**Worked example: volume per atom and band gap of crystals that contain barium**

We start from a table of 6 crystals that contain barium. The columns give the volume per atom and band gap, which were obtained from PBE calculations run in GPAW.

| crystal | structure | volume per atom (Å³) | band gap (eV) |
|---|---|---|---|
| Ba2ZrHfS3O3 | Cmmm | 20.40 | 1.030 |
| BaRh2P2 | I4/mmm | 20.30 | 0.000 |
| BaSi2 | I4/mmm | 24.09 | 0.000 |
| BaAl4PbTe8 | P422 | 34.52 | 1.536 |
| BaAlSiH | P3m1 | 21.31 | 0.724 |
| Ba3BiN | P6_3/mmc | 35.26 | 0.708 |

If we sort the crystals by band gap, the volume per atom values come out in no recognisable order. Band gaps calculated with PBE are usually smaller than measured ones. Measured volumes are usually a bit smaller than those from PBE, and measured densities a bit higher.